We calculate the density, volume per atom and band gap of 16 crystals that contain carbon with PBE+D3(BJ) in the unnamed plane-wave code and collect the values in the table below.

| crystal | structure | density (g/cm³) | volume per atom (Å³) | band gap (eV) |
|---|---|---|---|---|
| H4C | I-43m | 0.54 | 9.88 | 7.8 |
| H4C2O | P2_1/c | 1.15 | 9.06 | 5.5 |
| BH8C2N | P-1 | 0.99 | 7.95 | 5.4 |
| H5C3 | P-1 | 1.08 | 7.91 | 4.6 |
| CaC4O4 | I4_1/amd | 2.05 | 13.67 | 3.8 |
| H7C2SN | Cc | 1.24 | 9.42 | 3.7 |
| HCO2 | Pbca | 1.91 | 9.81 | 3.2 |
| AsPH8C4S2O | P-1 | 2.09 | 11.34 | 3.0 |
| C3N | P2/m | 3.52 | 5.91 | 1.9 |
| Cr2AlC | P6_3/mmc | 5.51 | 10.78 | 0.0 |
| NaC12 | P6/mmm | 2.25 | 9.50 | 0.0 |
| CS2 | P4/mmm | 3.25 | 12.98 | 0.0 |
| WC | WC type | 15.74 | 10.33 | 0.0 |
| SiC2 | P6/mmm | 2.32 | 12.42 | 0.0 |
| HC2 | P6/mmm | 1.43 | 9.70 | 0.0 |
| SiC | P1 | 2.74 | 12.16 | 0.0 |

In most pairs of crystals, the one with the larger band gap has the lower density. C3N breaks the pattern relative to NaC12. Its band gap is larger (1.9 eV against 0.0 eV), and still its density is higher (3.52 g/cm³ against 2.25 g/cm³). Crystals that contain hydrogen (8 of them) reach a mean band gap of 4.2 eV, against 0.7 eV for the rest.